The table lists 8 crystals that contain rubidium with their maximum atomic spin moment and band gap. We calculated these values with HSE06, using VASP. The geometries come from an earlier relaxation with r2SCAN. The mean atomic mass is not a computed result. It follows directly from the chemical formula.

| crystal | structure | max. spin moment of an atom (μB) | band gap (eV) | mean atomic mass (u) |
|---|---|---|---|---|
| RbVBr3 | P6_3/mmc | 2.67 | 3.2 | 75.2 |
| Rb2CuBr2Cl2 | Cmce | 0.59 | 2.4 | 66.5 |
| CsRbNi2Cl6 | P-6m2 | 1.65 | 4.1 | 54.8 |
| Rb2Co3S4 | Fmmm | 1.03 | 2.5 | 52.9 |
| Rb2ZnCuCl6 | P-3m1 | 0.52 | 0.0 | 51.3 |
| RbCoCl3 | P6_3/mmc | 2.67 | 3.1 | 50.2 |
| RbNiCl3 | P6_3/mmc | 1.65 | 4.0 | 50.1 |
| RbV2O5 | Pmmn | 0.64 | 1.2 | 33.4 |

In most cases, the crystals with a larger band gap also have a larger maximum atomic spin moment. An exception appears for CsRbNi2Cl6 and RbVBr3. Their band gaps are 4.1 eV and 3.2 eV, so the band gap of CsRbNi2Cl6 is larger. Their maximum atomic spin moments are 1.65 μB and 2.67 μB, so the maximum atomic spin moment of CsRbNi2Cl6 is smaller. The trend likewise fails for RbNiCl3 and RbCoCl3. With 4.0 eV against 3.1 eV, RbNiCl3 has the larger band gap. The maximum atomic spin moment of RbNiCl3 (1.65 μB) is still smaller than that of RbCoCl3 (2.67 μB).